## Calculated formation energy, mean nearest-neighbour distance and density of crystals of space group F-43m

The following table contains calculated formation energy, mean nearest-neighbour distance and density for 12 crystals of space group F-43m. The calculations were done with MACE-MPA-0 in MACE. The mean atomic mass in the table is not a result of the calculations but follows directly from the chemical formula.

| crystal | formation energy (eV/atom) | mean nearest-neighbour distance (Å) | density (g/cm³) | mean atomic mass (u) |
|---|---|---|---|---|
| ZrTiO4 | −3.1943 | 1.848 | 2.0 | 33.85 |
| BaCaYSbO6 | −2.7340 | 2.216 | 5.4 | 48.41 |
| BaSrZrHfO6 | −3.4426 | 2.265 | 6.6 | 59.07 |
| MgZnAl4S8 | −1.1036 | 2.398 | 2.9 | 32.44 |
| MgAl4CdS8 | −1.0690 | 2.443 | 3.1 | 35.79 |
| NiCu2Pt | −0.0169 | 2.556 | 12.3 | 95.22 |
| ZrAlFe4 | −0.3006 | 2.557 | 7.0 | 56.93 |
| MgCu4Sn | −0.1153 | 2.648 | 7.4 | 66.20 |
| Mn2PdPt | −0.0974 | 2.695 | 11.3 | 102.84 |
| CuAgPdSn | −0.1391 | 2.795 | 9.8 | 99.14 |
| YTaZnRe | 0.0289 | 2.850 | 12.1 | 130.36 |
| CaYMg4 | −0.0796 | 3.227 | 2.3 | 37.70 |

The formation energy and the mean nearest-neighbour distance mostly rise together in this table: a higher formation energy usually goes with a larger mean nearest-neighbour distance. For NiCu2Pt and CuAgPdSn, the trend is reversed: NiCu2Pt has the higher formation energy of the two (−0.0169 eV/atom and −0.1391 eV/atom), but the mean nearest-neighbour distance of NiCu2Pt (2.556 Å) is smaller than that of CuAgPdSn (2.795 Å). In this set, the mean nearest-neighbour distance is largest for CaYMg4 and smallest for ZrTiO4.